We begin with a table of 6 crystals of space group Pm-3m that contain oxygen, giving the electron–phonon coupling constant, phonon-limited resistivity at 300 K and Young's modulus of each as calculated with PBEsol in the unnamed program.

| crystal | electron–phonon coupling λ | resistivity from phonons at 300 K (μΩ cm) | Young's modulus (GPa) |
|---|---|---|---|
| La3ScO | 0.443 | 26.3 | 85 |
| La3GaO | 0.378 | 24.4 | 97 |
| Y3GaO | 0.357 | 24.5 | 136 |
| Sc3AlO | 0.334 | 26.9 | 176 |
| Sc3GaO | 0.312 | 26.2 | 185 |
| Y3MgO | 0.286 | 29.2 | 123 |

No crystal in the table exceeds the Young's modulus of Sc3GaO, which is 185 GPa, and none falls below that of La3ScO, which is 85 GPa. Crystals with a higher Young's modulus tend, on the whole, to have a smaller electron–phonon coupling constant. This does not hold for every pair. Although the Young's modulus of Sc3AlO (176 GPa) is higher than that of Y3MgO (123 GPa), the electron–phonon coupling constant of Sc3AlO is larger: 0.334 against 0.286. Where only one element changes, moving down its group, the Young's modulus decreases each time: Sc3GaO 185 GPa, Y3GaO 136 GPa, La3GaO 97 GPa.